We calculated the volume per atom and density of 8 crystals that contain zirconium with PET-MAD-S 1.6, using UPET 0.3.1, and collect the results here. Note that the mean atomic mass comes from the formula alone, not from the calculations. Keep in mind that such calculations say nothing about whether every one of these crystals can be made, and some are known only from theory.

| crystal | structure | volume per atom (Å³) | density (g/cm³) | mean atomic mass (u) |
|---|---|---|---|---|
| ZrHfSiGe | Pmn2_1 | 17.85 | 8.614 | 92.6 |
| ZrTiO4 | P-4m2 | 10.62 | 5.295 | 33.8 |
| SrZrAl2O6 | R32 | 10.22 | 5.341 | 32.9 |
| Zr3HfSi8 | Pm | 16.58 | 5.650 | 56.4 |
| ZrTi2MoC4 | C2/m | 10.88 | 6.314 | 41.4 |
| ZrSnPb2O6 | P4mm | 14.18 | 8.437 | 72.0 |
| ZrSiO4 | P6_3mc | 23.18 | 2.188 | 30.6 |
| Zr2Pb4Sb2O13 | Imm2 | 14.58 | 7.936 | 69.7 |

In this table, ZrHfSiGe has the highest density, at 8.614 g/cm³, and ZrSiO4 the lowest, at 2.188 g/cm³. If you sort the crystals by density, the mean atomic mass mostly increases along with it, though a few crystals break the pattern. Compare SrZrAl2O6 and ZrTiO4. The density is higher for SrZrAl2O6 (5.341 g/cm³ against 5.295 g/cm³), but the mean atomic mass of SrZrAl2O6 is lower (32.9 u against 33.8 u), contrary to the trend.